# Calculated change in volume per atom and distance to the site's neighbours of point defects in crystals that contain germanium

I ran PBEsol calculations in GPAW for 11 point defects in crystals that contain germanium. The table gives the resulting change in volume per atom and distance to the site's neighbours for each of them.

| crystal | crystal structure | defect | change in volume (%) | mean distance to neighbours (Å) |
|---|---|---|---|---|
| Pt2SiGe | Pmc2_1 | 25% Sb, +1% biaxial strain in the (001) plane | 3.390 | 2.8111 |
| Ge | P6_3/mmc | 25% Sb, +1.5% biaxial strain in the (0001) plane | 12.466 | 2.7055 |
| SiGe6Sn5 | P3m1 | 5.56% As | 0.342 | 2.5589 |
| Si5Ge7 | Cm | 6.67% In | 1.426 | 2.5444 |
| Ge3Sn | P6_3mc | 4.17% Ga | −0.222 | 2.5177 |
| SiGe6 | Cm | 8.33% Ga | 0.428 | 2.4457 |
| Si3Ge5Sn2 | R3m | 16.7% Ga | −1.882 | 2.4286 |
| Si4GeC3 | P-43m | P-doped, cell of 32 atoms | −1.538 | 2.1868 |
| NbGeC2 | P3m1 | 8.33% Ta | 0.027 | 2.0571 |
| Si5Ge2C3 | Imm2 | 10% Ga | 0.930 | 2.0478 |
| Si2Ge3Sn | I-4m2 | 16.7% C | −10.825 | 1.9973 |

Of all entries, Ge with 25% Sb has the largest change in volume per atom, at 12.466 %, and Si2Ge3Sn with 16.7% C the smallest, at −10.825 %. On the whole, distance to the site's neighbours rises with change in volume per atom in this table, though not in every case. There are exceptions, such as Si5Ge2C3 with 10% Ga and Ge3Sn with 4.17% Ga: Si5Ge2C3 with 10% Ga has the larger change in volume per atom (0.930 % against −0.222 %), yet its distance to the site's neighbours is smaller (2.0478 Å against 2.5177 Å). If I take only the 4 crystals that contain tin, the mean change in volume per atom is −3.147 %. Without them it is 2.447 %.